We run SIESTA with LDA on 6 crystals of space group Ibam and report their calculated band gaps in the table. The crystal structures stem from an earlier r2SCAN relaxation. The column for mean atomic mass follows directly from each formula and involves no calculation of the crystal.

| crystal | mean atomic mass (u) | band gap (eV) |
|---|---|---|
| Ti | 48 | 0.00 |
| Cs2MnS2 | 77 | 0.94 |
| Cs2MnSe2 | 96 | 1.04 |
| Mo | 96 | 0.00 |
| Cs2MnTe2 | 115 | 0.92 |
| W | 184 | 0.00 |

In this table, the mean atomic mass and the band gap show no clear relation. Going down the group in Cs2MnS2 0.94 eV, Cs2MnSe2 1.04 eV, Cs2MnTe2 0.92 eV, the band gap does not move in one direction only.